# A table of band gap, density, effective hole mass and volume per atom for crystals that contain thallium

This table lists the band gap, density, effective hole mass and volume per atom of 12 crystals that contain thallium. All values were calculated with r2SCAN in VASP.

```
crystal                     band gap (eV)  density (g/cm³)  hole mass (mₑ)  volume per atom (Å³)
SrTlI3 (Cmcm)                        3.80              5.1           3.405                43.797
Tl2CO3 (C2/m)                        2.85              7.5           2.355                17.305
TlBr (Cmcm)                          2.54              6.9           0.475                34.208
TlCl (CsCl type)                     2.51              7.1           0.445                28.202
InTlB2O6 (R-3)                       2.12              6.6           1.486                11.036
TlI (CsCl type)                      2.07              7.2           0.597                38.222
TlPbBr3 (cubic perovskite)           1.90              5.3           0.161                40.512
TlF (CsCl type)                      1.71              9.8           0.245                18.885
Tl3AsS3 (R3m)                        1.32              6.7           0.888                27.581
ScTlS2 (P6_3/mmc)                    1.21              5.6           0.348                23.255
Tl3SbBr6 (Fm-3m)                     1.09              5.1           0.102                39.713
Tl2CO3 (P6_3/mcm)                    0.89              7.8           0.404                16.648
```

Which crystal has the largest effective hole mass? It is SrTlI3, at 3.405 mₑ. The smallest belongs to Tl3SbBr6, at 0.102 mₑ. There is a trend here. As the band gap goes up, the effective hole mass tends to go up too. Expect some exceptions. Not every pair follows the trend. For TlCl the band gap is 2.51 eV and the effective hole mass is 0.445 mₑ. For Tl3AsS3 they are 1.32 eV and 0.888 mₑ. So TlCl has the larger band gap, but its effective hole mass is smaller. Split the table in two. The 3 crystals that contain bromine have a mean effective hole mass of 0.246 mₑ. The others have a mean of 1.130 mₑ.